**Table of refractive index and minimum direct gap for crystals that contain zinc**

The 6 crystals that contain zinc in this table are compared by refractive index and minimum direct gap. The calculations used AK13 and were run in VASP. Structural relaxation preceded the calculations and was done with r2SCAN. Unlike the calculated properties, the mean atomic mass requires nothing beyond the formula.

```
crystal,structure,long-wavelength refractive index,mean atomic mass (u),minimum direct gap (eV)
ZnO,P6_3mc,1.95,40.69,1.87
ZnSnO3,R3c,2.01,46.42,2.25
ZnTe,P6_3mc,2.64,96.49,2.28
ZnS,zinc blende,2.19,48.72,3.73
ZnS,P6_3mc,2.19,48.72,3.75
Ca2ZnO3,P-3m1,1.94,32.26,4.54
```

The refractive index ranges from 1.94 for Ca2ZnO3 to 2.64 for ZnTe.